## A table of Debye temperature, bulk modulus and mean nearest-neighbour distance for crystals that contain gold

We calculated the Debye temperature, bulk modulus and mean nearest-neighbour distance for 7 crystals that contain gold and collected the results in the table below. The method was SevenNet-l3i5, and the program was SevenNet.

```
crystal      structure  elastic Debye temperature (K)  bulk modulus (GPa)  mean nearest-neighbour distance (Å)
ScAuO2            R-3m                          290.7              131.99                               2.0922
NaAuO             Cmme                          120.3               41.44                               2.0984
Ga2Au     antifluorite                           82.5               69.10                               2.6920
AuPt            P4/mmm                          188.2              193.81                               2.8522
CuAuSnBi          P3m1                          145.4               75.77                               2.7359
ZnAlAu    half-Heusler                          126.8               85.30                               2.6393
LaAuPb          P6_3mc                          140.1               61.30                               3.0148
```

The bulk modulus and the Debye temperature tended to move together. Crystals whose bulk modulus was higher mostly had a Debye temperature that was higher. The trend did not hold for every pair. Ga2Au had the higher bulk modulus (69.10 GPa against 41.44 GPa), yet its Debye temperature (82.5 K) was lower than that of NaAuO (120.3 K). Looking down the bulk modulus column, we found the largest value for AuPt (193.81 GPa) and the smallest for NaAuO (41.44 GPa).